## Table of shear modulus and mean nearest-neighbour distance: crystals of space group Pm

For this sheet I ran PET-OMat-S calculations in UPET on 10 crystals of space group Pm. The table gives the resulting shear modulus and mean nearest-neighbour distance.

| crystal | shear modulus (GPa) | mean nearest-neighbour distance (Å) |
|---|---|---|
| Ni3PtSiGe3 | 51 | 2.375 |
| Pd5Pt3Si4Ge4 | 51 | 2.472 |
| Ni2PdPtSi3Ge | 63 | 2.365 |
| Zr2NiPtSi4 | 57 | 2.518 |
| TaNbC | 100 | 2.193 |
| Zn3Cd3Te2Se2S2 | 20 | 2.510 |
| Al2Ga2SbN3 | 53 | 2.023 |
| Al4In4P3N5 | 53 | 2.075 |
| Li3PdPt6 | 64 | 2.672 |
| Al4SeS3 | 18 | 2.337 |

The mean nearest-neighbour distance is largest for Li3PdPt6, with 2.672 Å, and smallest for Al2Ga2SbN3, with 2.023 Å. No clear tendency links the mean nearest-neighbour distance to the shear modulus among these crystals.